Crystals of three elements: Debye temperature, elastic constant C11, elastic constant C13 and minimum optical phonon frequency

The table below lists the Debye temperature, elastic constant C11, elastic constant C13 and minimum optical phonon frequency of 12 crystals of three elements, all calculated with PET-OMat-S in UPET 0.3.1.

```
crystal            elastic Debye temperature (K)  C11 (GPa)  C13 (GPa)  min. optical phonon at Γ (cm⁻¹)
Mn4GeTe5 (R-3m)                              227       74.1      31.22                               35
GeSnS2 (P4/mmm)                              283       86.2      10.67                             -162
TiCuAg2 (P3m1)                               225      130.5      68.01                               49
TiCoAg2 (P4mm)                               272      157.7      93.67                               92
V3Mn3Sn2 (P-6m2)                             350      162.0      61.16                               96
Zr2NbC (P6_3/mmc)                            250      190.8      76.26                               30
FeNi6Pt (P4/mmm)                             422      264.8     155.47                              116
Fe2CoNi2 (R3m)                               397      278.1      82.07                               67
Al3Ga4N7 (R3m)                               716      359.4      70.64                               71
MnCoB2 (I-4m2)                               751      386.3     178.88                              185
Hf7CN6 (R-3m)                                474      435.4     171.27                               58
FeNi2Ir3 (P3m1)                              387      474.8     172.73                               60
```

Of the crystals listed, FeNi2Ir3 has the highest elastic constant C11, 474.8 GPa, and Mn4GeTe5 the lowest, 74.1 GPa. There is a general tendency in the table for the elastic constant C13 to be higher when the elastic constant C11 is higher.

The trend does not hold for Al3Ga4N7 and TiCoAg2. With 359.4 GPa, Al3Ga4N7 has the higher elastic constant C11 (against 157.7 GPa for TiCoAg2), but its elastic constant C13 is lower: 70.64 GPa against 93.67 GPa. If we separate the 3 crystals that contain iron from the others, their mean elastic constant C11 is 339.2 GPa against 220.3 GPa. When reading the phonon table, keep in mind that a negative value is the usual way of writing an imaginary frequency. Even a single one is enough to conclude that the structure is not stable in this form.